**Calculated minimum direct gaps of crystals of space group P3m1**

For 9 crystals of space group P3m1, the minimum direct gaps given here were obtained from PBE calculations carried out with CP2K 2026.2. The column of mean atomic masses is taken from the formulas and does not come from the calculations.

```
crystal    minimum direct gap (eV)  mean atomic mass (u)
Ca2SbI                       1.960                    82
GaIn2P3                      0.358                    65
ScBiO3                       1.170                    60
La3AlO6                      2.654                    54
MgZn3S4                      2.139                    44
Si4PbC5                      1.311                    38
Al2GaInN4                    1.187                    37
RbKGeF6                      5.756                    35
Si7PbC8                      1.098                    31
```

The minimum direct gap is largest for RbKGeF6, at 5.756 eV, and smallest for GaIn2P3, at 0.358 eV. The mean atomic mass and the minimum direct gap show no clear relation to each other in this table.